For a first look at films that contain germanium, the table shows the minimum direct gap, electron affinity, surface energy and ionisation energy of 11 of them, as calculated with r2SCAN in VASP.

```
crystal         crystal structure    film  minimum direct gap (eV)  electron affinity (eV)  surface energy (J/m²)  ionisation energy (eV)
HfGeO4(100)                  Cmmm   6.5 Å                      2.3                   6.148                  0.915                     8.4
GeO2(001)                P4_12_12   9.0 Å                      2.7                   5.621                  1.694                     8.3
SiGeO4(010)                  Cmmm  12.3 Å                      3.1                   5.089                  1.263                     8.1
Ge2SnO6(001)                 C2/c   7.9 Å                      1.7                   5.885                  1.504                     7.5
Li2GeO3(100)               Cmc2_1   9.7 Å                      4.5                   1.982                  0.674                     6.5
BaLi2GeS4(100)              I-42m  13.4 Å                      2.6                   3.742                  0.499                     6.4
ZrGeTe4(110)               Cmc2_1   3.9 Å                      1.5                   3.759                  0.358                     5.2
CdGeAs2(110)                I-42d   8.4 Å                      1.0                   4.410                  0.574                     5.2
Ge2TeSe(010)                   Cm  10.1 Å                      1.2                   4.117                  0.330                     5.0
GeTe(11-20)                   R3m   8.4 Å                      0.9                   4.078                  0.259                     4.9
CaGaGeH(11-20)               P3m1  10.4 Å                      0.9                   3.599                  0.880                     4.3
```

For Li2GeO3(100), the ionisation energy is 6.5 eV and the minimum direct gap is 4.5 eV. For BaLi2GeS4(100), the ionisation energy is close at 6.4 eV, but the minimum direct gap is clearly different at 2.6 eV. Crystals with a higher ionisation energy mostly have a larger minimum direct gap as well. HfGeO4(100) and Li2GeO3(100) go against this. With 8.4 eV, HfGeO4(100) has the higher ionisation energy (for Li2GeO3(100) it is 6.5 eV), but the minimum direct gap of HfGeO4(100), 2.3 eV, is smaller than that of Li2GeO3(100), 4.5 eV. Ge2SnO6(001) and BaLi2GeS4(100) are another exception: Ge2SnO6(001) has the higher ionisation energy (7.5 eV against 6.4 eV), yet its minimum direct gap is smaller than that of BaLi2GeS4(100) (1.7 eV against 2.6 eV). If you take only the 5 crystals that contain oxygen, their minimum direct gap averages 2.9 eV, compared with 1.4 eV for the rest.